## Elastic constant C33, bulk modulus and band gap of crystals of three elements

The table below gives the elastic constant C33, bulk modulus and band gap of 16 crystals of three elements, calculated with PBEsol in VASP 6.6.1.

| crystal | C33 (GPa) | bulk modulus (GPa) | band gap (eV) |
|---|---|---|---|
| CrMo3N4 (P-6m2) | 832.28 | 381 | 0.0 |
| ZrHfO4 (R-3m) | 357.81 | 263 | 3.4 |
| VWC (I-4m2) | 279.47 | 248 | 0.0 |
| HfMoN (P3m1) | 446.14 | 242 | 0.0 |
| NiCu2Pt (I4/mmm) | 256.58 | 211 | 0.0 |
| CaRh2Si2 (I4/mmm) | 208.17 | 134 | 0.0 |
| Cu2CN2 (I4/mmm) | 234.45 | 118 | 0.3 |
| Al4CuMo (I4/mmm) | 282.77 | 111 | 0.0 |
| BaAuP (P6_3/mmc) | 88.19 | 68 | 0.0 |
| InCuSe2 (I-42d) | 81.27 | 63 | 0.0 |
| LaMg2Al3 (P6/mmm) | 130.77 | 60 | 0.0 |
| Mg2CdS3 (I-4m2) | 69.39 | 59 | 2.4 |
| Al4Sb3As (P-4m2) | 84.38 | 58 | 0.8 |
| HgCdSe2 (R3m) | 80.56 | 52 | 0.0 |
| TlBiS2 (R-3m) | 63.36 | 48 | 0.2 |
| NaS3N (R-3c) | 13.20 | 21 | 0.0 |

The highest elastic constant C33 in the table belongs to CrMo3N4 (832.28 GPa). The lowest elastic constant C33 belongs to NaS3N (13.20 GPa). There is a general tendency for the elastic constant C33 to be higher where the bulk modulus is higher, although the pattern is not strict. One departure from the trend involves NiCu2Pt and Al4CuMo. The bulk modulus is 211 GPa for NiCu2Pt and 111 GPa for Al4CuMo, whereas the elastic constant C33 is 256.58 GPa and 282.77 GPa respectively, so the elastic constant C33 of NiCu2Pt is lower despite its higher bulk modulus.